Table of mean nearest-neighbour distance, formation energy and Young's modulus for crystals of space group Pm

Each of the 10 crystals of space group Pm in the table has its mean nearest-neighbour distance, formation energy and Young's modulus listed, as calculated with PET-MAD-S 1.6+D3(BJ) in UPET 0.3.1.

```
crystal        mean nearest-neighbour distance (Å)  formation energy (eV/atom)  Young's modulus (GPa)
YSc4AlN6                                    2.1698                       -2.03                    337
ZrHf3Se2S6                                  2.5626                       -1.81                     57
Hf3SiGe2N8                                  1.8632                       -1.07                     94
Mo4Te2SeS5                                  2.4628                       -0.80                     66
Cd3HgSe3S                                   2.5926                       -0.64                     38
Ga4AsP3                                     2.3583                       -0.48                    120
ZnHg3SeS3                                   2.4527                       -0.43                     44
In10SbAsP8                                  2.5562                       -0.33                     72
Bi2Sb2Te2SeS3                               2.7890                       -0.28                     46
BiSb3Te6                                    3.0095                       -0.19                     41
```

Crystals with a higher Young's modulus mostly have a smaller mean nearest-neighbour distance. Compare ZrHf3Se2S6 with ZnHg3SeS3. With 57 GPa, ZrHf3Se2S6 has a higher Young's modulus than ZnHg3SeS3 (44 GPa), and still its mean nearest-neighbour distance of 2.5626 Å is larger than that of ZnHg3SeS3, which is 2.4527 Å. Calculations like these leave open whether every crystal can be made, and a few of them exist only on paper.